### Table of net spin moments per atom for crystals of space group P-1

I have now computed net spin moments per atom for 10 crystals of space group P-1 with PBE+U, running VASP 6.6.1, and the results are collected in the following table. I list the mean atomic mass for reference. It comes from the chemical formula, not from the calculations.

```
crystal       mean atomic mass (u)  net moment per atom (μB)
La5NiSb3O16                   55.0                      0.08
Sr2VRuO6                      42.3                      0.10
CsCrAs2O7                     40.6                      0.27
FeCo4O5                       37.2                      0.00
SrMnAs2O7                     36.8                      0.00
NaMnGe3O8                     32.6                      0.31
VCdB2O6                       28.1                      0.00
K6FeSi2O8                     27.9                      0.23
Ca5V3O12                      27.3                      0.05
Na2Li3Fe5O10                  25.3                      0.25
```

The values of mean atomic mass do not follow the net spin moment per atom in any obvious way. The mean net spin moment per atom differs between the two groups, at 0.05 μB for the 3 crystals that contain vanadium and 0.16 μB for all others. Calculations of this kind do not show whether all of these crystals can be made, and some of them exist only on paper.